# On the band gap, ionisation energy and electron affinity of films that contain oxygen

For 9 films that contain oxygen, the table gives the band gap, ionisation energy and electron affinity. The values come from calculations with LDA, carried out in CP2K. The calculations start from structures relaxed with another method, PBE.

| crystal | crystal structure | film | band gap (eV) | ionisation energy (eV) | electron affinity (eV) |
|---|---|---|---|---|---|
| Ag2O(111) | Pn-3m | 8.3 Å | 0.469 | 5.624 | 5.155 |
| Zn3CdO4(11-20) | P3m1 | 6.7 Å | 1.058 | 6.346 | 5.288 |
| Y2O3(11-20) | P-3m1 | 5.5 Å | 2.157 | 4.214 | 2.058 |
| KIO4(001) | I4_1/a | 13.0 Å | 2.554 | 7.881 | 5.327 |
| TiO2(100) | C2/m | 11.8 Å | 2.673 | 7.838 | 5.165 |
| LaYO3(010) | P2_1/m | 3.8 Å | 3.133 | 4.950 | 1.817 |
| LaAlO3(100) | I4/mcm | 8.1 Å | 3.642 | 6.456 | 2.815 |
| ScAlO3(001) | C2/m | 12.8 Å | 3.696 | 6.456 | 2.760 |
| LaOF(110) | half-Heusler | 10.2 Å | 3.873 | 5.024 | 1.151 |

The electron affinity is largest for KIO4(001) (5.327 eV). It is smallest for LaOF(110) (1.151 eV). The ionisation energy broadly follows the electron affinity. One exception is Ag2O(111). Its electron affinity of 5.155 eV exceeds the 2.760 eV of ScAlO3(001), but its ionisation energy (5.624 eV) is lower than that of ScAlO3(001) (6.456 eV). With an electron affinity of 5.155 eV, Ag2O(111) is close to TiO2(100) at 5.165 eV. Its ionisation energy of 5.624 eV, however, lies well apart from the 7.838 eV of TiO2(100).